**Poisson's ratio, bulk modulus, volume per atom and longitudinal speed of sound across crystals of three elements**

The table lists the Poisson's ratio, bulk modulus, volume per atom and longitudinal speed of sound of 10 crystals of three elements, calculated with PET-OMAD-S in UPET 0.3.1.

```
crystal,Poisson's ratio,bulk modulus (GPa),volume per atom (Å³),longitudinal speed of sound (km/s)
NbVC2 (Fd-3m),0.27,284.66,9.90,8.36
W2MoO9 (P-3m1),0.27,226.84,13.73,7.96
Si4SnC (P1),0.27,98.51,17.96,6.72
Hf5Nb3N8 (P2/m),0.27,265.41,11.09,6.19
Si8Ge3Sn (C2),0.26,76.64,21.64,6.13
TiTaN (P31m),0.27,224.99,12.50,6.01
HfTa2Si6 (C222),0.21,163.97,14.77,6.00
SrTaO3 (cubic perovskite),0.33,188.56,12.97,5.95
ZrPd4Si (P-6),0.40,173.90,15.19,4.75
CdHg3Te4 (P-43m),0.38,38.11,34.55,2.64
```

NbVC2 has the highest bulk modulus in the table, 284.66 GPa, and CdHg3Te4 the lowest, 38.11 GPa. Crystals with a higher bulk modulus mostly have a smaller volume per atom. Compare W2MoO9 with TiTaN: W2MoO9 has the higher bulk modulus (226.84 GPa versus 224.99 GPa) but the larger volume per atom (13.73 Å³ versus 12.50 Å³). Crystals that contain silicon (4 of them) reach a mean bulk modulus of 128.25 GPa, against 204.76 GPa for the rest.